For 18 crystals of space group I4/mmm, the minimum optical phonon frequency, shear modulus, maximum zone-centre phonon frequency without LO shift and elastic constant C11 were calculated with PET-OMat-S in UPET. The values are given below.

```
crystal,min. optical phonon at Γ (cm⁻¹),shear modulus (GPa),"max. phonon at Γ, no LO shift (cm⁻¹)",C11 (GPa)
Mn3Fe2,159.51,71,269,231.17
CoCu2,146.09,55,241,276.16
CoCu8,145.91,53,229,235.07
Hf2VC3,134.40,171,745,463.94
Ti2NiSi6,132.97,84,375,204.65
Al3Co4,124.80,73,359,190.23
Al3Mo2,121.96,69,369,191.07
NbW8,119.65,125,247,470.73
Co2Ag,110.21,54,241,205.42
Mg2MnNi4RhC2,96.91,84,777,255.47
VPt8,88.73,72,182,340.37
TaNbGe,74.99,33,243,187.68
Mn2Co3Pt2,69.65,113,308,400.35
MnFe3Pt4,67.36,73,239,282.15
Li5BrCl4,64.82,19,358,57.76
FeCo4Pt3,39.47,95,242,335.98
SnPb2SeS2,-38.10,23,161,79.63
ZrCr2N3,-68.43,95,593,319.47
```

The elastic constant C11 and the shear modulus tend to increase together. CoCu2 and Ti2NiSi6 run against this. CoCu2 has the higher elastic constant C11 (276.16 GPa against 204.65 GPa), but its shear modulus, 55 GPa, is lower than the 84 GPa of Ti2NiSi6. Shear modulus: maximum for Hf2VC3 (171 GPa), minimum for Li5BrCl4 (19 GPa).

Negative entries in the table of phonon frequencies denote imaginary frequencies. Where they occur, the structure is not stable in this form.